## Calculated density and mean nearest-neighbour distance of crystals that contain silver

For this exercise we computed the density and mean nearest-neighbour distance of 7 crystals that contain silver with SevenNet-l3i5, using SevenNet, and collected the results in the following table.

| crystal | density (g/cm³) | mean nearest-neighbour distance (Å) |
|---|---|---|
| ZnAg2PbS4 (I-42m) | 5.3 | 2.44 |
| Ag2Au7 (P-31m) | 16.3 | 2.92 |
| Cu5AgPb2 (Amm2) | 10.3 | 2.64 |
| CrAgSe2 (R3m) | 6.1 | 2.56 |
| CrAgS2 (R3m) | 5.0 | 2.42 |
| Zr5AgSb3 (P6_3/mcm) | 7.9 | 2.92 |
| ZnCuAgSnS4 (I-4) | 4.6 | 2.38 |

On the whole, the mean nearest-neighbour distance rises along with the density: where the density is higher, the mean nearest-neighbour distance is usually larger too. Not every pair follows the trend. Compare Cu5AgPb2 and Zr5AgSb3: the density is 10.3 g/cm³ for Cu5AgPb2 and 7.9 g/cm³ for Zr5AgSb3, while the mean nearest-neighbour distance is 2.64 Å and 2.92 Å, so here the mean nearest-neighbour distance is smaller for the crystal whose density is higher. The density is highest for Ag2Au7, at 16.3 g/cm³, and lowest for ZnCuAgSnS4, at 4.6 g/cm³. A mean density of 5.0 g/cm³ is found for the 3 crystals that contain sulfur, against 10.2 g/cm³ for all the others.